## Computed values for films that contain rubidium: surface energy, ionisation energy, minimum direct gap and mean nearest-neighbour distance

Calculations with PBEsol in Quantum ESPRESSO gave the surface energy, ionisation energy, minimum direct gap and mean nearest-neighbour distance of 15 films that contain rubidium. The table below shows the results.

```
crystal,crystal structure,film,surface energy (J/m²),ionisation energy (eV),minimum direct gap (eV),mean nearest-neighbour distance (Å)
CsRbSnF6(11-20),P3m1,6.2 Å,0.248,7.830,5.423,2.1575
RbLiF2(001),C2/c,7.7 Å,0.402,6.075,5.198,2.0249
CsRbTiF6(11-20),P3m1,12.1 Å,0.255,7.794,4.525,2.0885
RbNaF2(110),P4/mmm,5.3 Å,0.098,5.511,4.496,2.4188
RbBr(110),CsCl type,8.6 Å,0.171,5.222,3.631,3.4943
Rb2Se(111),antifluorite,13.8 Å,0.153,3.096,1.964,3.4357
RbNaLi2O2(100),Pmn2_1,6.9 Å,0.519,2.969,1.504,2.0084
RbAuO2(100),Cmcm,9.4 Å,0.187,3.593,1.398,2.1833
Rb2S3(100),Cmc2_1,14.7 Å,0.232,4.510,1.316,2.5480
Rb2SnBr6(111),Fm-3m,18.4 Å,0.060,6.296,1.274,2.8493
Rb2PdC2(11-20),P-3m1,8.0 Å,0.354,2.779,1.035,2.0774
RbAuTe(001),Pmma,14.4 Å,0.101,3.550,0.917,2.9556
CsRbO2(100),Imm2,6.3 Å,0.415,1.985,0.700,2.1583
RbKCu2O4(010),Amm2,7.0 Å,0.251,3.778,0.582,2.0182
Rb3Sb(0001),P6_3/mmc,22.3 Å,0.175,2.125,0.391,3.6672
```

Among these crystals, the ionisation energy is highest for CsRbSnF6(11-20) and lowest for CsRbO2(100). The values are 7.830 eV and 1.985 eV. The ionisation energy and the minimum direct gap tend to rise together. A higher ionisation energy usually goes with a larger minimum direct gap. Rb2SnBr6(111) goes against this tendency when set beside Rb2Se(111). Its ionisation energy is higher (6.296 eV against 3.096 eV). Its minimum direct gap is smaller (1.274 eV against 1.964 eV). The table holds 4 crystals that contain fluorine. The mean ionisation energy is 6.803 eV for these and 3.628 eV for the rest.